### Volume per atom and density computed for crystals of space group P6_3/mmc

The table below lists the volume per atom and density of 7 crystals of space group P6_3/mmc, calculated with SevenNet-l3i5 in SevenNet. The mean atomic mass listed in the table follows from the composition and requires no calculation.

| crystal | volume per atom (Å³) | density (g/cm³) | mean atomic mass (u) |
|---|---|---|---|
| MnRuGe | 13.60 | 9.31 | 76.2 |
| LiBiO2 | 17.51 | 5.88 | 62.0 |
| ReB2 | 9.21 | 12.49 | 69.3 |
| TiCuSb | 16.88 | 7.64 | 77.7 |
| Ti3Bi | 18.81 | 7.78 | 88.1 |
| InCu2 | 15.43 | 8.68 | 80.6 |
| Ti3Ga | 16.32 | 5.43 | 53.3 |

The data indicate an inverse tendency: where the volume per atom is larger, the density is mostly lower. One departure from the trend involves Ti3Bi and Ti3Ga: Ti3Bi has the larger volume per atom of the two (18.81 Å³ versus 16.32 Å³) but the higher density (7.78 g/cm³ versus 5.43 g/cm³). Although Ti3Bi has the larger volume per atom, it is the denser of the two because its atoms are heavier on average, with a mean atomic mass of 88.1 u against 53.3 u for Ti3Ga. Since density is the mean atomic mass divided by the volume per atom, this accounts for the difference entirely. Averaged over the 3 crystals that contain titanium, the volume per atom is 17.34 Å³, and over the others 13.94 Å³. The volume per atom ranges from 9.21 Å³ for ReB2 to 18.81 Å³ for Ti3Bi.